Calculated formation energy and mean nearest-neighbour distance of crystals of space group P-62m

Here we summarize PBEsol calculations in VASP of the formation energy and mean nearest-neighbour distance for 9 crystals of space group P-62m. The column with the mean atomic mass needs no calculation, since it follows from the formula.

\begin{tabular}{lrrr}
\hline
crystal & formation energy (eV/atom) & mean atomic mass (u) & mean nearest-neighbour distance (Å) \\
\hline
CaCdPb & -0.4289 & 119.9 & 3.07 \\
HfZnGa & -0.3206 & 104.5 & 2.63 \\
CaCdSn & -0.5520 & 90.4 & 3.02 \\
Rb5NaSe3 & -0.9060 & 76.4 & 3.14 \\
CaCdGe & -0.5361 & 75.0 & 2.86 \\
CaCuAs & -0.7500 & 59.5 & 2.70 \\
Y3GeF5 & -3.0623 & 48.3 & 2.29 \\
NaS & -0.8429 & 27.5 & 2.50 \\
Ca2PH3O6 & -2.0308 & 17.5 & 1.41 \\
\hline
\end{tabular}

If you sort the crystals by mean nearest-neighbour distance, the mean atomic mass mostly increases along with it, though a few crystals break the pattern. One exception is Rb5NaSe3, with a mean nearest-neighbour distance of 3.14 Å and a mean atomic mass of 76.4 u, compared with HfZnGa, with a mean nearest-neighbour distance of 2.63 Å and a mean atomic mass of 104.5 u. Its mean nearest-neighbour distance is larger, but its mean atomic mass is lower. Along CaCdGe 2.86 Å, CaCdSn 3.02 Å, CaCdPb 3.07 Å, where one element moves down its group and the rest stays the same, the mean nearest-neighbour distance goes up at every step.